## Survey of band gaps in crystals of space group Pmn2_1

For this screening we calculated the band gaps of 9 crystals of space group Pmn2_1 using HSE06 as implemented in VASP 6.6.1, and the results are collected in the table. Structural relaxation was done in a separate step with r2SCAN, ahead of these calculations. Mean atomic masses are included for reference. They come from the formulas, not from the calculations.

| crystal | mean atomic mass (u) | band gap (eV) |
|---|---|---|
| SiCN2 | 17.0 | 2.8 |
| B2AsN | 27.6 | 0.6 |
| MnNF | 29.3 | 1.3 |
| GaAlP2 | 39.7 | 2.3 |
| TiNiSiGe | 51.8 | 0.0 |
| TiPtSiGe | 85.9 | 0.0 |
| ZnHgSe2 | 106.0 | 0.9 |
| GaInSb2 | 107.0 | 0.5 |
| CdSnSb2 | 118.7 | 0.0 |

For the 3 entries that contain nitrogen, the mean band gap comes to 1.6 eV, while the remaining crystals average 0.6 eV. The mean atomic mass and the band gap pull in opposite directions. A higher mean atomic mass usually means a smaller band gap. An exception to this trend shows up with GaAlP2 and B2AsN. Although GaAlP2 has the higher mean atomic mass of the two (39.7 u against 27.6 u), its band gap is larger, at 2.3 eV against 0.6 eV.